The following table gives calculated maximum atomic spin moment and gap between filled and empty levels for 6 point defects in crystals that contain indium. The calculations used LAK and were carried out in VASP 6.6.1. Before these calculations, all structures had been relaxed with PBEsol.

```
crystal,crystal structure,defect,max. spin moment of an atom (μB),gap between filled and empty levels (eV)
ScInSi2O7,C2,14.3% N,0.57,1.8
AlInO3,R3c,"Pb-doped, cell of 40 atoms",0.26,0.5
InTlSe2,I4/mcm,25% Mg,0.10,0.3
Sc2InN3,C2/m,25% Pb,0.18,0.2
InF3,R-3c,"Mg-doped, −1.5% biaxial strain in the (0001) plane, cell of 32 atoms",0.14,0.0
GaIn3N4,P3m1,"In vacancy (site 1 of 3), cell of 31 atoms",0.56,0.5
```

Sorting by maximum atomic spin moment and by gap between filled and empty levels gives broadly similar orders, since crystals with a larger maximum atomic spin moment tend to have a larger gap between filled and empty levels. A counterexample: Sc2InN3 with 25% Pb (maximum atomic spin moment 0.18 μB, gap between filled and empty levels 0.2 eV) and InTlSe2 with 25% Mg (maximum atomic spin moment 0.10 μB, gap between filled and empty levels 0.3 eV). The maximum atomic spin moment of Sc2InN3 with 25% Pb is larger, yet its gap between filled and empty levels is smaller. ScInSi2O7 with 14.3% N and the In vacancy in GaIn3N4 are close in maximum atomic spin moment, at 0.57 μB and 0.56 μB, while their gap between filled and empty levels differs noticeably: 1.8 eV for ScInSi2O7 with 14.3% N, 0.5 eV for the In vacancy in GaIn3N4. The largest maximum atomic spin moment in the table belongs to ScInSi2O7 with 14.3% N, and the smallest maximum atomic spin moment belongs to InTlSe2 with 25% Mg.